Density and band gap computed for a set of crystals that contain gallium

This table records the density and band gap obtained for 8 crystals that contain gallium. All values were calculated with PBE in the unnamed code.

```
crystal,density (g/cm³),band gap (eV)
Ga3IrRu (P6/mmm),7.579,0.0
CrGaPd3 (cubic perovskite),7.565,0.0
Ga3Sb2As (P6_3mc),5.237,0.2
GaN (P4/nmm),5.150,0.8
AlGa2As3 (P3m1),4.580,0.5
ScGa2As3 (Cmc2_1),4.453,1.3
Ga2SnH6 (Fm-3m),4.121,0.0
AlGa2N2 (P6/mmm),3.257,0.0
```

The mean band gap was 0.7 eV for the 3 crystals that contain arsenic, and 0.2 eV for the rest. Comparing band gap with density for these crystals gave no clear tendency in either direction.